# Results for crystals that contain tin: minimum direct gaps

In the table, calculated values of the minimum direct gaps are given for 12 crystals that contain tin. The calculations were performed with GPAW at the PBE level. The calculations were based on structures relaxed in advance with PBEsol. Unlike the other quantities, the mean atomic mass follows from the composition alone and was not obtained from the calculations.

| crystal | structure | minimum direct gap (eV) | mean atomic mass (u) |
|---|---|---|---|
| Zr3SnO8 | Amm2 | 3.21 | 43.4 |
| HfZn2SnO6 | R3 | 2.76 | 52.4 |
| Hf2SiSnO8 | Imm2 | 2.62 | 52.6 |
| SnC2O6 | C222 | 2.26 | 26.5 |
| TiSnO4 | Cmmm | 1.78 | 38.4 |
| Ti2SnPb3O9 | P4/mmm | 1.75 | 65.3 |
| SiGeSn2O8 | Cmmm | 1.48 | 38.8 |
| Ba3CdSn4O12 | Pmm2 | 1.21 | 59.6 |
| Zr2GeSnO8 | Pmm2 | 0.97 | 41.8 |
| Cd2GeSnO6 | R3 | 0.91 | 51.2 |
| LiSnH3 | P4mm | 0.39 | 25.7 |
| Si3Ge4Sn | Pmm2 | 0.32 | 61.7 |

The largest minimum direct gap in the table is found for Zr3SnO8 (3.21 eV), and the smallest for Si3Ge4Sn (0.32 eV). From the values obtained, no clear connection between the minimum direct gap and the mean atomic mass is found. When the crystals are divided according to whether they contain germanium, mean minimum direct gaps of 0.92 eV (for the 4 that do) and 2.00 eV (for the others) are found.